### Crystals of space group P312, effective electron mass, band gap and minimum optical phonon frequency from calculation

Table contents: effective electron mass, band gap and minimum optical phonon frequency of 6 crystals of space group P312, from PBEsol calculations performed with Quantum ESPRESSO. Mean atomic mass is determined by the formula and was not computed.

| crystal | electron mass (mₑ) | band gap (eV) | mean atomic mass (u) | min. optical phonon at Γ (cm⁻¹) |
|---|---|---|---|---|
| LiMgAlF6 | 0.6 | 7.6 | 19.14 | 188 |
| LiZnAlF6 | 0.6 | 5.7 | 23.70 | 144 |
| CaZrMoO6 | 2.0 | 2.7 | 35.92 | -58 |
| CaMoSnO6 | 0.8 | 2.0 | 38.97 | 42 |
| CaHfMoO6 | 1.7 | 2.7 | 45.61 | 15 |
| BaTaSbO6 | 0.6 | 2.7 | 59.56 | 87 |

Among the listed crystals, minimum optical phonon frequency is highest for LiMgAlF6 (188 cm⁻¹) and lowest for CaZrMoO6 (-58 cm⁻¹). A larger effective electron mass is mostly accompanied by a lower minimum optical phonon frequency. Crystals that contain calcium (3 in total) show a mean minimum optical phonon frequency of 0 cm⁻¹, compared with 140 cm⁻¹ for the others. The band gaps reported here, obtained with PBEsol, are likely smaller than measured values. In the table, imaginary phonon frequencies are given as negative values. Their presence shows that the structure is not stable in this configuration. These calculations do not establish whether all of these crystals can be synthesised. Some are known only as computed structures.